The table lists the electronic permittivity and mean nearest-neighbour distance of 11 crystals that contain hydrogen, calculated with PBE+D3(BJ) in VASP.

| crystal | electronic relative permittivity | mean nearest-neighbour distance (Å) |
|---|---|---|
| SrHI (P4/nmm) | 4.51 | 2.794 |
| Cs2CaH2Cl2 (P4/mmm) | 2.68 | 2.751 |
| Rb2CaH2Cl2 (P4/mmm) | 2.53 | 2.677 |
| NaH (rock salt) | 3.12 | 2.359 |
| HgH4C4N2Cl2 (C2/m) | 3.58 | 1.476 |
| NaHO (P2_1/m) | 2.42 | 1.422 |
| LiHO (P4/nmm) | 2.37 | 1.295 |
| LiH2N (P4_2/ncm) | 3.03 | 1.291 |
| MgCdH4O4 (C2/m) | 3.11 | 1.218 |
| MgZnH4O4 (C2/m) | 3.00 | 1.199 |
| HC (P-3m1) | 3.50 | 1.109 |

No crystal in the table has an electronic permittivity above that of SrHI, which is 4.51, and none has one below that of LiHO, which is 2.37. The mean nearest-neighbour distance does not rise or fall with the electronic permittivity in any consistent manner here.